Films that contain phosphorus: surface energy and mean nearest-neighbour distance

SevenNet-0 calculations in SevenNet gave the surface energy and mean nearest-neighbour distance listed here for 15 films that contain phosphorus.

```
crystal	crystal structure	film	surface energy (J/m²)	mean nearest-neighbour distance (Å)
AgPS3(110)	C2/m	11.3 Å	0.0	2.13
CdSiP2(11-20)	R3m	7.8 Å	0.2	2.28
BaCd2P2(10-11)	P-3m1	10.3 Å	0.3	2.76
Ga2SbP(11-20)	R3m	8.3 Å	0.4	2.43
GaIn2AsP2(11-20)	P3m1	6.2 Å	0.5	2.48
HfCu2P2(0001)	P-3m1	12.2 Å	0.5	2.34
GaP(110)	zinc blende	3.9 Å	0.6	2.32
AlGaIn3P5(010)	Imm2	8.1 Å	0.6	2.44
Al3AsP2(100)	Imm2	3.9 Å	0.6	2.33
B2SbP(11-20)	P3m1	6.9 Å	0.6	2.01
AlGa3AsP3(11-20)	R3m	9.7 Å	0.7	2.36
AlGaAsP(010)	Cm	5.9 Å	0.7	2.37
Al2AsP(11-20)	R3m	11.8 Å	0.7	2.38
Al4GaP5(100)	I-4	13.1 Å	1.3	2.35
ZrNbP(001)	Pnma	12.4 Å	2.0	2.61
```

Of all entries, BaCd2P2(10-11) has the largest mean nearest-neighbour distance, at 2.76 Å, while B2SbP(11-20) has the smallest, at 2.01 Å. Sorting by mean nearest-neighbour distance gives no clear order in surface energy.